Table of refractive index at 589 nm, extinction coefficient at 589 nm, density and band gap for crystals that contain zirconium

This section records the refractive index at 589 nm, extinction coefficient at 589 nm, density and band gap calculated for 9 crystals that contain zirconium. All values came from PBEsol calculations carried out in VASP 6.6.1.

```
crystal         structure  refractive index at 589 nm  extinction coefficient at 589 nm  density (g/cm³)  band gap (eV)
ZrMo2O8              C2/m                        2.39                               0.0              3.8            2.8
ZrWMoO8                Cm                        2.33                               0.0              4.5            2.8
ZrW2O8               C2/m                        2.25                               0.0              5.2            2.9
ZrZnCuAgSe4           I-4                        4.09                               1.3              5.6            0.8
ZrZnAg2Se4          I-42m                        4.08                               0.7              5.6            0.9
Zr2Zn2Cu3AgSe8         C2                        4.21                               1.4              5.6            0.7
Zr2Zn2CuAg3Se8         C2                        4.16                               1.1              5.7            0.8
Zr2TiNbN2            Amm2                        3.36                               3.0              6.9            0.0
ZrHf2N2               R3m                        2.67                               3.2             11.5            0.0
```

The extinction coefficient at 589 nm and the band gap generally moved in opposite directions: a higher extinction coefficient at 589 nm mostly went with a smaller band gap. For the 3 crystals in the table that contain oxygen, the extinction coefficient at 589 nm averaged 0.0. The remaining crystals averaged 1.8.